Table of density of states near the Fermi level, mean nearest-neighbour distance and Fermi velocity for crystals of space group P4/mmm

The table lists density of states near the Fermi level, mean nearest-neighbour distance and Fermi velocity for 11 crystals of space group P4/mmm, calculated at the PBE level with GPAW. Mean atomic masses are taken from the formulas, not from the calculations.

| crystal | DOS within 0.2 eV of the Fermi level (states/eV per atom) | mean atomic mass (u) | mean nearest-neighbour distance (Å) | mean Fermi velocity (×10⁵ m/s) |
|---|---|---|---|---|
| V2BC | 0.46 | 31.18 | 2.11 | 3.7 |
| Al2FeRu | 0.93 | 52.72 | 2.54 | 3.5 |
| MnGa | 0.47 | 62.33 | 2.65 | 5.2 |
| MgPd | 0.33 | 65.36 | 2.76 | 7.7 |
| TaNbSi2 | 0.65 | 82.51 | 2.57 | 5.6 |
| Nb2Cu | 0.73 | 83.12 | 2.61 | 4.3 |
| CdHgO2 | 0.16 | 86.25 | 2.42 | 3.4 |
| AlTlNi2 | 0.48 | 87.19 | 2.66 | 6.5 |
| TiAlW2 | 0.69 | 110.63 | 2.68 | 4.0 |
| AlIr2W | 0.26 | 148.82 | 2.65 | 7.5 |
| IrW | 0.44 | 188.03 | 2.77 | 7.7 |

The mean nearest-neighbour distance tends to follow the Fermi velocity: a higher Fermi velocity usually comes with a larger mean nearest-neighbour distance. TaNbSi2 and TiAlW2 go against this tendency: TaNbSi2 has the higher Fermi velocity (5.6 ×10⁵ m/s against 4.0 ×10⁵ m/s), yet its mean nearest-neighbour distance is smaller (2.57 Å against 2.68 Å).